**Crystals that contain tin: densities**

Calculations with PET-MAD-S 1.6+D3(BJ) in UPET 0.3.1 give the densities for the 13 crystals that contain tin in the table below. Note the difference in origin: the mean atomic mass follows from the formula, while the other values were calculated.

| crystal | structure | density (g/cm³) | mean atomic mass (u) |
|---|---|---|---|
| SiGeSn2 | R3m | 5.1 | 84.5 |
| Ba2SnPbCl8 | P4mm | 4.3 | 73.7 |
| Sn2SeS3 | C2/m | 4.8 | 68.8 |
| TiSnPb2O6 | P4/mmm | 8.8 | 67.7 |
| Sr3Hf2SnO9 | P4/mmm | 7.2 | 58.8 |
| HfSnCl8 | P2 | 3.6 | 58.1 |
| ZnSnO2 | P4/nmm | 6.2 | 54.0 |
| GeSnC2 | P-4m2 | 6.5 | 53.8 |
| GeSnS4 | P2/m | 4.2 | 53.3 |
| ZnSnN2 | Pna2_1 | 6.6 | 53.0 |
| SnCl4 | P2/c | 3.3 | 52.1 |
| Sr2TiSnO6 | I4/m | 5.8 | 43.8 |
| GeSnO4 | P-42_1m | 6.7 | 42.6 |

The density ranges from 3.3 g/cm³ for SnCl4 up to 8.8 g/cm³ for TiSnPb2O6. Knowing the mean atomic mass of a crystal in this table tells us little about its density.

ZnSnN2 and SnCl4 have nearly the same mean atomic mass, 53.0 u and 52.1 u, but clearly different densities: 6.6 g/cm³ and 3.3 g/cm³. Averaged over the 3 crystals that contain chlorine, the density is 3.7 g/cm³, compared with 6.2 g/cm³ for the remaining crystals.